# Results for crystals of three elements: Debye temperature and maximum zone-centre phonon frequency without LO shift

This table gives calculated values of the Debye temperature and maximum zone-centre phonon frequency without LO shift for 16 crystals of three elements. All calculations were carried out with PBE in VASP.

```
crystal          structure  elastic Debye temperature (K)  max. phonon at Γ, no LO shift (cm⁻¹)
B3PN2                I-4m2                        1441.04                                  1022
B2PN                  P3m1                        1218.98                                   954
Sc3InN4             P4/mmm                         710.78                                   598
ZrTa2Si6              C222                         555.00                                   392
Zr5SiN8              F-43m                         540.67                                   784
ZrHf3O8                 P1                         479.27                                   744
Li4FeF7              F-43m                         382.24                                   641
NbNiSi            P4_2/mmc                         333.35                                   314
Ta2VMn                P2/m                         325.37                                   260
LuYO3                 P3m1                         323.12                                   503
Sr2AsH              P4/mmm                         278.65                                   769
TiTaMo2            Heusler                         273.17                                   257
ZrGeTe              P4/nmm                         247.13                                   227
Ba3CdF8              Pm-3m                         197.16                                   326
TlHgCl3   cubic perovskite                         133.82                                   216
Na3LiI4              P-43m                          88.57                                   252
```

B3PN2 has the highest Debye temperature in the table, at 1441.04 K, whereas the lowest Debye temperature belongs to Na3LiI4, at 88.57 K. The Debye temperature and the maximum zone-centre phonon frequency without LO shift broadly move together. A crystal with a higher Debye temperature will usually have a higher maximum zone-centre phonon frequency without LO shift, though not always. Compare ZrTa2Si6 with Sr2AsH: ZrTa2Si6 has the higher Debye temperature (555.00 K against 278.65 K) but the lower maximum zone-centre phonon frequency without LO shift (392 cm⁻¹ against 769 cm⁻¹). Averaged over the 4 crystals that contain nitrogen, the Debye temperature is 977.87 K. The remaining crystals average 301.40 K.